The following values of the ionisation energy, electron affinity and band gap refer to 6 films that contain oxygen and were obtained from optB86b-vdW calculations performed with VASP 6.6.1. Relaxation of the crystal structures had been carried out beforehand with LDA.

\begin{tabular}{lrrrrr}
\hline
crystal & crystal structure & film & ionisation energy (eV) & electron affinity (eV) & band gap (eV) \\
\hline
LiNbO3(11-20) & R3c & 5.1 Å & 6.757 & 3.204 & 3.553 \\
MgGaInO4(11-20) & R3m & 8.3 Å & 6.119 & 4.175 & 1.944 \\
Ag6SO2(111) & – & 8 Å, S at the surface & 5.479 & 4.453 & 1.026 \\
Ag6SeO2(111) & – & 8 Å, Se at the surface & 5.363 & 4.384 & 0.978 \\
Ag2O(111) & – & 8 Å, O at the surface & 5.221 & 4.586 & 0.634 \\
ZrO2(010) & P2\_1/c & 10.4 Å & 3.699 & 1.997 & 1.701 \\
\hline
\end{tabular}

A tendency can be seen for the ionisation energy to be higher in those crystals whose band gap is larger. ZrO2(010) and Ag6SeO2(111) illustrate that the relation is not strict: ZrO2(010) has the larger band gap of the two (1.701 eV against 0.978 eV), yet the lower ionisation energy (3.699 eV against 5.363 eV). Of all entries, the ionisation energy is highest for LiNbO3(11-20) and lowest for ZrO2(010), the values being 6.757 eV and 3.699 eV respectively.